Bulk modulus and longitudinal speed of sound across crystals that contain silicon

This page collects the calculated bulk modulus and longitudinal speed of sound of 14 crystals that contain silicon, obtained with PBEsol in VASP.

| crystal | structure | bulk modulus (GPa) | longitudinal speed of sound (km/s) |
|---|---|---|---|
| SiO2 | rutile | 294.17 | 11.67 |
| SiGe2SnO8 | P2 | 236.59 | 8.06 |
| Si3GeSn2N8 | R3m | 232.24 | 8.57 |
| Ni4Si3Ge | R3 | 184.71 | 5.94 |
| MgSiN2 | I-42d | 180.38 | 9.91 |
| Ti4Pt4SiGe3 | P-43m | 171.41 | 5.14 |
| LuPtSi | Pnma | 154.94 | 4.44 |
| LuNi2Si2 | I4/mmm | 153.60 | 5.53 |
| Cu2HgSiS4 | I-42m | 84.61 | 4.84 |
| SrAg2Si2 | I4/mmm | 84.08 | 4.91 |
| LiSiBSe4 | I-4 | 38.42 | 3.99 |
| SiGeP2O | Cc | 33.02 | 4.87 |
| Tl2HgSiTe4 | I-42m | 27.11 | 2.32 |
| SiO2 | Ima2 | 26.27 | 5.27 |

At 11.67 km/s, the longitudinal speed of sound of SiO2 (rutile) is the highest in the table. At 2.32 km/s, that of Tl2HgSiTe4 is the lowest. In most cases, a crystal with a higher longitudinal speed of sound also has a higher bulk modulus. SiO2 (Ima2) goes against this: its longitudinal speed of sound is higher than that of LuPtSi (5.27 km/s against 4.44 km/s), yet its bulk modulus is lower (26.27 GPa against 154.94 GPa). Calculations like these leave open whether all the crystals can be made. Some of them exist only on paper.